**Point defects in crystals that contain antimony: maximum shift of a host atom, defect formation energy and outward shift of the neighbours**

Listed: maximum shift of a host atom, defect formation energy and outward shift of the neighbours of 11 point defects in crystals that contain antimony, computed with PET-OMat-S in UPET 0.3.1.

| crystal | crystal structure | defect | max. shift of a host atom (Å) | defect formation energy (eV) | mean outward shift of neighbours (Å) |
|---|---|---|---|---|---|
| In2SbP | P3m1 | Sb-on-P antisite, cell of 36 atoms | 0.211 | 0.0 | 0.203 |
| Na2Zn2SbAs | P4mm | Sb-on-As antisite, cell of 24 atoms | 0.191 | 0.3 | 0.049 |
| Bi2Sb2Te3Se3 | – | Te-on-Se antisite (next to 1 Bi and 2 Sb), sheet, cell of 20 atoms | 0.055 | 0.1 | 0.038 |
| InTlSb4 | P6/mmm | In-on-Tl antisite, cell of 36 atoms | 0.042 | 0.1 | −0.035 |
| ScBiSb2Te6 | – | Te vacancy (site 3 of 6), sheet, cell of 19 atoms | 0.574 | 2.0 | −0.037 |
| Sb4Se5S | – | Se vacancy (site 2 of 3), sheet, cell of 19 atoms | 0.156 | 1.4 | −0.073 |
| TaRuSb | half-Heusler | Ru-on-Sb antisite, cell of 24 atoms | 0.091 | 3.5 | −0.091 |
| PdSbSe | P2_13 | Se vacancy, cell of 23 atoms | 0.491 | 1.4 | −0.098 |
| InAlSb2 | P-4m2 | Sb vacancy, +1% biaxial strain in the (001) plane, cell of 31 atoms | 0.688 | 2.4 | −0.098 |
| Sb2S3 | – | Sb-on-S antisite (1-fold site), sheet, cell of 30 atoms | 0.264 | 1.2 | −0.134 |
| RuSb2 | Pnnm | Ru-on-Sb antisite, cell of 24 atoms | 0.259 | 3.6 | −0.156 |

At 3.6 eV, the defect formation energy of the Ru-on-Sb antisite in RuSb2 is the highest in the table. The lowest is that of the Sb-on-P antisite in In2SbP, at 0.0 eV. Where the outward shift of the neighbours is larger, the defect formation energy is usually lower. The trend is not followed by the Te vacancy in ScBiSb2Te6 and the Sb-on-S antisite in Sb2S3. The outward shift of the neighbours of the Te vacancy in ScBiSb2Te6 is larger (−0.037 Å, against −0.134 Å for the Sb-on-S antisite in Sb2S3), while the defect formation energy of the Te vacancy in ScBiSb2Te6, at 2.0 eV, is higher than the 1.2 eV of the Sb-on-S antisite in Sb2S3.